Here are 7 crystals that contain oxygen, each with its minimum optical phonon frequency and density. The numbers come from calculations with LDA, run in CP2K.

```
crystal                    min. optical phonon at Γ (cm⁻¹)  density (g/cm³)
MgPb3O4 (P4/mmm)                                   -348.70             9.29
PbZrO3 (cubic perovskite)                          -145.18             8.31
Sb2Se2O (P4/nmm)                                    -55.80             6.44
Sc2SnPbO6 (R-3)                                      64.28             6.26
SnO2 (P4_2/mnm)                                      95.08             7.12
GaCuO2 (P4mm)                                       102.97             5.92
BAsO4 (I-4)                                         213.95             3.78
```

Of all the crystals here, MgPb3O4 has the highest density, at 9.29 g/cm³. BAsO4 has the lowest, at 3.78 g/cm³. There is a clear tendency here. The minimum optical phonon frequency is usually lower when the density is higher. The tendency does not hold for SnO2 and Sb2Se2O. Of the two, SnO2 has the higher density, at 7.12 g/cm³ compared with 6.44 g/cm³. But its minimum optical phonon frequency of 95.08 cm⁻¹ is higher than the -55.80 cm⁻¹ of Sb2Se2O. The mean density comes to 7.95 g/cm³ for the 3 crystals that contain lead. It comes to 5.82 g/cm³ for all the others. Measured volumes are usually a little larger than those from LDA. So densities from LDA run slightly high. Any negative value in the phonon table is an imaginary frequency in disguise. A structure with such a frequency is not stable in the form shown.